# Computed electron affinity, ionisation energy and minimum direct gap of films with (100) faces

What you see in the table are the electron affinity, ionisation energy and minimum direct gap of 9 films with (100) faces, calculated with PBE using SIESTA. Before any of this, the structures had already been relaxed with r2SCAN.

```json
[
  {"crystal": "Sr4CoCuN4(100)", "crystal structure": "C2/m", "film": "6.2 Å", "electron affinity (eV)": 1.2, "ionisation energy (eV)": 1.4, "minimum direct gap (eV)": 0.156},
  {"crystal": "Cs2S3(100)", "crystal structure": "Cmc2_1", "film": "7.6 Å", "electron affinity (eV)": 2.0, "ionisation energy (eV)": 3.8, "minimum direct gap (eV)": 1.812},
  {"crystal": "ScIn2N3(100)", "crystal structure": "Cmc2_1", "film": "5.3 Å", "electron affinity (eV)": 4.1, "ionisation energy (eV)": 5.0, "minimum direct gap (eV)": 1.069},
  {"crystal": "BaTeS2(100)", "crystal structure": "P-42_1m", "film": "14.4 Å", "electron affinity (eV)": 4.0, "ionisation energy (eV)": 5.2, "minimum direct gap (eV)": 1.212},
  {"crystal": "ZnHg2TeS2(100)", "crystal structure": "Imm2", "film": "8.6 Å", "electron affinity (eV)": 4.1, "ionisation energy (eV)": 5.6, "minimum direct gap (eV)": 1.494},
  {"crystal": "HfTiO4(100)", "crystal structure": "Pmma", "film": "5.8 Å", "electron affinity (eV)": 4.0, "ionisation energy (eV)": 6.3, "minimum direct gap (eV)": 2.552},
  {"crystal": "ZrGeO4(100)", "crystal structure": "Cmmm", "film": "6.5 Å", "electron affinity (eV)": 6.1, "ionisation energy (eV)": 7.8, "minimum direct gap (eV)": 1.647},
  {"crystal": "MgSb2O6(100)", "crystal structure": "P4_2/mnm", "film": "4.7 Å", "electron affinity (eV)": 6.1, "ionisation energy (eV)": 7.9, "minimum direct gap (eV)": 1.869},
  {"crystal": "KHF2(100)", "crystal structure": "I4/mcm", "film": "10.9 Å", "electron affinity (eV)": 0.8, "ionisation energy (eV)": 8.0, "minimum direct gap (eV)": 7.231}
]
```

If you scan the minimum direct gap column, the top value belongs to KHF2(100) with 7.231 eV and the bottom value to Sr4CoCuN4(100) with 0.156 eV. As a rough pattern, crystals with a higher ionisation energy also tend to have a larger minimum direct gap, though not every pair follows it. Not every pair fits. For BaTeS2(100) the ionisation energy is 5.2 eV and for Cs2S3(100) it is 3.8 eV, so BaTeS2(100) is ahead there. Its minimum direct gap, however, is smaller: 1.212 eV for BaTeS2(100), 1.812 eV for Cs2S3(100).